The table below lists the lattice parameter b, density and volume per atom of 19 crystals of space group P2/m, all calculated with vdW-DF-cx in SIESTA.

```
crystal     b (Å)  density (g/cm³)  volume per atom (Å³)
TiSnS4      3.546              3.9                  20.8
ZrTiSn2S8   3.611              4.0                  21.8
CaY2Te2Se2  4.259              4.9                  30.7
CaY2Te4     4.349              5.2                  33.4
Al2InNi     3.043              5.7                  16.6
TaVO5       3.666              5.9                  12.5
Ti3WO8      2.922              5.9                  10.7
PtMoS4      3.391              6.4                  18.2
ZrTaTe2S2   3.552              6.8                  24.2
HfSeS       3.661              7.0                  23.0
NbPtSe4     3.644              7.5                  22.3
PtWS4       3.386              7.7                  18.3
ZrTaTe4     3.803              7.7                  28.0
PdWSe4      3.512              7.9                  21.2
HfTaSe4     3.599              8.0                  23.2
HfPtSe4     3.746              8.3                  22.9
HfPtTe4     4.003              8.7                  28.1
Hf5NbN6     3.182             13.0                  11.4
Ta2VMn      4.183             13.0                  14.9
```

- TiSnS4 and PdWSe4 have almost the same volume per atom (20.8 Å³ and 21.2 Å³) but a clearly different density: 3.9 g/cm³ against 7.9 g/cm³.
- The volume per atom and the density do not appear to be related in any systematic way here.
- Density is the mean atomic mass divided by the volume per atom. With the mass in u and the volume in Å³, multiplying by 1.6605 gives the density in g/cm³.
- Of the crystals listed, 3 contain titanium. Their density averages 4.6 g/cm³, against 7.7 g/cm³ for the remaining ones.